**Crystals that contain tin and their density, formation energy and mean nearest-neighbour distance**

For 13 crystals that contain tin, we calculated the density, formation energy and mean nearest-neighbour distance with rev-vdW-DF2 as implemented in VASP 6.6.1.

\begin{tabular}{lrrr}
\hline
crystal & density (g/cm³) & formation energy (eV/atom) & mean nearest-neighbour distance (Å) \\
\hline
Sn3Sb6Te11Se (Cm) & 6.293 & -0.1814 & 3.04 \\
SnPb3S4 (Pm) & 6.906 & -0.6352 & 2.91 \\
Sn2Te5SeC (P3m1) & 6.415 & 0.3661 & 2.85 \\
CdSnTeSe (P-6m2) & 4.962 & -0.2268 & 2.79 \\
Sn2SbS2Br3 (Cmc2\_1) & 4.688 & -0.7140 & 2.71 \\
GeSnSe2 (Pma2) & 5.587 & -0.3407 & 2.69 \\
Sn4SeS3 (Pm) & 5.313 & -0.5618 & 2.67 \\
Sn8SeS7 (Fmm2) & 5.297 & -0.5724 & 2.62 \\
Sn6C (P-31c) & 7.209 & 0.4303 & 2.47 \\
ZnCdSn2O4 (P4mm) & 5.822 & -1.1374 & 2.17 \\
CuSn5O6 (P4mm) & 6.085 & -1.2948 & 2.17 \\
CaCuSnO3 (P4mm) & 5.008 & -1.6420 & 2.10 \\
Mg2CdSnO4 (Pmm2) & 4.282 & -1.7567 & 2.05 \\
\hline
\end{tabular}

On the whole, the formation energy and the mean nearest-neighbour distance rise together, with a higher formation energy mostly matching a larger mean nearest-neighbour distance. Sn6C and SnPb3S4 run against this tendency. Sn6C has the higher formation energy of the two (0.4303 eV/atom against -0.6352 eV/atom), yet its mean nearest-neighbour distance is smaller (2.47 Å against 2.91 Å). The mean nearest-neighbour distance is largest for Sn3Sb6Te11Se and smallest for Mg2CdSnO4.